For 6 point defects in crystals that contain sulfur, the maximum gap near the Fermi level and maximum atomic spin moment were calculated with PBE+D3 in CP2K and collected in the table below. Structural relaxation had been carried out earlier with a different method, PBEsol.

```
crystal	crystal structure	defect	max. gap near the Fermi level (eV)	max. spin moment of an atom (μB)
Zn5CdS6	P3m1	Zn vacancy (site 3 of 5), cell of 35 atoms	1.6	0.0
Rb2GeS3	C2/m	16.7% Br	0.9	0.3
AgPS3	C2/m	P interstitial, cell of 31 atoms	0.8	0.3
Zn2SeS	R3m	Sb-doped, cell of 28 atoms	1.0	0.5
Mg2SeS	R-3m	As-doped, cell of 32 atoms	1.5	0.6
Al6Te2Se3S	–	Sb-doped, sheet, cell of 36 atoms	1.2	0.6
```

A mean maximum atomic spin moment of 0.6 μB was found for the 3 crystals that contain selenium, compared with 0.2 μB for the remainder. The maximum atomic spin moment and the maximum gap near the Fermi level showed no evident connection among these crystals.